We calculated the band gaps of 11 crystals that contain oxygen using HSE06@PBE as implemented in GPAW 26.7.0, and the results are collected in the following table. The geometries were taken from earlier relaxations performed with PBEsol. The mean atomic mass requires no calculation, as it is fixed by the chemical formula.

| crystal | structure | mean atomic mass (u) | band gap (eV) |
|---|---|---|---|
| LaB3O6 | C2/c | 26.7 | 7.98 |
| Hf2SiGeO8 | C2 | 48.8 | 6.25 |
| CaZnC2O6 | R-3 | 22.5 | 6.21 |
| Sr2Zr7O16 | R-3 | 42.8 | 6.01 |
| ZrGeO4 | Pmn2_1 | 38.0 | 5.76 |
| CsMo2BO8 | P-3m1 | 38.6 | 5.15 |
| K3GaO3 | C2/m | 33.6 | 4.44 |
| HfIn2GeO7 | Cm | 53.9 | 4.14 |
| HfSnO4 | I4_1md | 60.2 | 4.06 |
| As2O5 | Fdd2 | 32.8 | 4.03 |
| K8SiSn3O12 | Pm | 37.0 | 3.93 |

No systematic connection between the mean atomic mass and the band gap is apparent in these data. Whether each of these crystals can actually be made cannot be decided from such calculations, and some are known only on paper.